# Calculated minimum direct gaps of crystals that contain silicon

For 12 crystals that contain silicon, the minimum direct gaps were calculated with LDA, using GPAW 26.7.0, and are collected in the table that follows. All structures entered the calculations in the form obtained from an earlier relaxation with r2SCAN. The mean atomic mass in the table is not a result of the calculations. It follows directly from the chemical formula.

```
crystal     structure  minimum direct gap (eV)  mean atomic mass (u)
Cu2HgSiS4      Pmn2_1                      0.4                    61
HfSiSn2O8        Cmmm                      2.2                    48
HfSi3C4          P3m1                      1.3                    39
SiGeSn2O8         I-4                      1.5                    39
Zr3SiO8          Amm2                      3.5                    36
Si3Ge2SnN8         C2                      2.5                    33
HfSi3O8          P2/m                      1.7                    33
Si3Ge3N8           Cc                      3.6                    30
Si3SnO8          Immm                      3.7                    28
SiGeO4           Pnc2                      3.3                    27
TiSiO4          F-43m                      4.1                    23
Si3N4          P6_3/m                      4.4                    20
```

On the whole, crystals with a larger minimum direct gap have a lower mean atomic mass. One exception is Si3Ge3N8. Its minimum direct gap of 3.6 eV exceeds the 3.3 eV of SiGeO4, while its mean atomic mass, at 30 u, is higher than that of SiGeO4, at 27 u.

Among these crystals, Si3N4 has the largest minimum direct gap and Cu2HgSiS4 the smallest. The mean minimum direct gap is 1.7 eV among the 3 crystals that contain hafnium and 3.0 eV among the rest.